# Calculated volume per atom and minimum direct gap for elemental crystals

The table below lists the volume per atom and minimum direct gap of 7 elemental crystals, calculated with HSE06+D3 in VASP 6.6.1.

```json
[
  {"crystal": "N (P-1)", "volume per atom (Å³)": 21.0, "minimum direct gap (eV)": 9.38},
  {"crystal": "N (Pa-3)", "volume per atom (Å³)": 21.3, "minimum direct gap (eV)": 9.61},
  {"crystal": "S (R-3)", "volume per atom (Å³)": 26.0, "minimum direct gap (eV)": 3.51},
  {"crystal": "S (P3_221)", "volume per atom (Å³)": 26.8, "minimum direct gap (eV)": 3.63},
  {"crystal": "Se (R-3)", "volume per atom (Å³)": 29.6, "minimum direct gap (eV)": 2.64},
  {"crystal": "Ar (fcc)", "volume per atom (Å³)": 43.6, "minimum direct gap (eV)": 10.18},
  {"crystal": "Kr (hcp)", "volume per atom (Å³)": 55.6, "minimum direct gap (eV)": 8.65}
]
```

At one end of the volume per atom range stands Kr with 55.6 Å³. At the other end stands N (P-1) with 21.0 Å³. The volume per atom and the minimum direct gap show no clear relation in this table.